Computed effective hole mass, mean nearest-neighbour distance and formation energy for crystals of three elements

Using GPAW, I obtained the effective hole mass, mean nearest-neighbour distance and formation energy of 8 crystals of three elements at the r2SCAN level. These calculated values are listed in the table. The mean atomic mass follows from the formula and does not depend on the calculations.

```
crystal,hole mass (mₑ),mean nearest-neighbour distance (Å),mean atomic mass (u),formation energy (eV/atom)
Al2GaSb3 (Imm2),0.162,2.66,81.49,-0.27
AlIn3Te4 (Cmcm),0.365,2.84,110.23,-0.42
Li6SbAs (P4/mmm),0.328,2.73,29.79,-0.74
ScAl3N4 (Cm),2.757,1.91,22.74,-1.61
LuTaO4 (P-4m2),1.470,2.07,69.99,-3.32
BaMoS4 (I4_1/a),1.276,2.36,60.25,-1.22
TiSiC2 (P6_3mc),0.685,1.93,24.99,-0.21
KPO3 (R3m),2.917,1.73,23.61,-2.11
```

Of the crystals in the table, AlIn3Te4 has the largest mean nearest-neighbour distance, 2.84 Å, and KPO3 has the smallest, 1.73 Å. Crystals with a larger mean nearest-neighbour distance tend to have a smaller effective hole mass, although the trend is not strict. This does not hold for AlIn3Te4 and Al2GaSb3. Although AlIn3Te4 has the larger mean nearest-neighbour distance (2.84 Å against 2.66 Å), its effective hole mass (0.365 mₑ) is larger than that of Al2GaSb3 (0.162 mₑ). With mean nearest-neighbour distances of 1.91 Å and 1.93 Å, ScAl3N4 and TiSiC2 are almost alike in this respect. Their effective hole masses, however, are distinctly different: 2.757 mₑ and 0.685 mₑ.